The table lists the effective electron mass and formation energy of 15 crystals of space group I-4 that contain oxygen, calculated with PBEsol in Quantum ESPRESSO. Mean atomic masses are taken from the formulas, while all other values are calculated.

```
crystal     electron mass (mₑ)  mean atomic mass (u)  formation energy (eV/atom)
NaLaAu4O8                1.651                 76.98                      -1.057
LiCrPO4                  2.279                 21.99                      -2.048
BaCaTiSnO6               0.748                 44.00                      -2.740
RbK2TaO8                 1.474                 39.38                      -1.493
LaYV2O8                  1.981                 38.14                      -3.075
SrCaAu4O8                2.083                 74.54                      -1.167
LiLaTe2O8                0.480                 44.09                      -1.586
CsLaAu4O8                1.427                 84.84                      -1.010
BaTiSnPbO6               0.480                 60.71                      -2.345
SrCaTiPbO6               0.415                 47.88                      -2.459
LiAuRe2O8                0.717                 58.69                      -1.397
BeSeO4                   0.773                 25.33                      -1.372
MgAg2SiO4                0.355                 41.52                      -1.765
LiLaW2O8                 1.896                 53.46                      -2.546
NaAgRe2O8                1.381                 52.61                      -1.557
```

Of all entries, LiCrPO4 has the largest effective electron mass, 2.279 mₑ, and MgAg2SiO4 the smallest, 0.355 mₑ. In this table, effective electron mass and formation energy show no clear relation. Averaged over the 3 crystals that contain titanium, the effective electron mass is 0.548 mₑ, compared with 1.375 mₑ for the rest.